# Progress table: formation energy, density and volume per atom of crystals of space group P-6m2 that contain oxygen

I have now computed formation energy, density and volume per atom for 8 crystals of space group P-6m2 that contain oxygen with PBEsol, running VASP, and the results are collected in the following table. The column of mean atomic mass is derived from the formula of each crystal rather than calculated.

```
crystal    formation energy (eV/atom)  density (g/cm³)  volume per atom (Å³)  mean atomic mass (u)
LiAl2AgO4                      −2.335              4.7                  10.4                  29.1
Ti2GeO3                        −2.171              5.5                  10.9                  36.1
NaGa2CuO4                      −1.511              5.2                  11.6                  36.2
In2CuGeO6                      −1.338              6.6                  11.7                  46.2
Hf2GeO3                        −2.099             10.1                  13.1                  79.6
Zr2GeO3                        −2.131              6.3                  13.2                  50.5
SrPt2PbO6                      −1.124              9.3                  14.0                  78.1
ZrHfSO                         −1.992              9.2                  14.3                  79.4
```

Among these results, LiAl2AgO4 has the lowest density (4.7 g/cm³) and Hf2GeO3 the highest density (10.1 g/cm³). As far as I can see, the mean atomic mass tends to follow the density: where the density is higher, the mean atomic mass is usually higher too. The trend does not hold for Ti2GeO3 and NaGa2CuO4. Although the density of Ti2GeO3 is higher (5.5 g/cm³ compared with 5.2 g/cm³), its mean atomic mass of 36.1 u is lower than the 36.2 u of NaGa2CuO4. I find NaGa2CuO4 to be the less dense crystal despite its heavier atoms. Each atom takes up more room (11.6 Å³ for NaGa2CuO4, 10.9 Å³ for Ti2GeO3), and because density is the mean atomic mass divided by the volume per atom, the extra room outweighs the extra mass.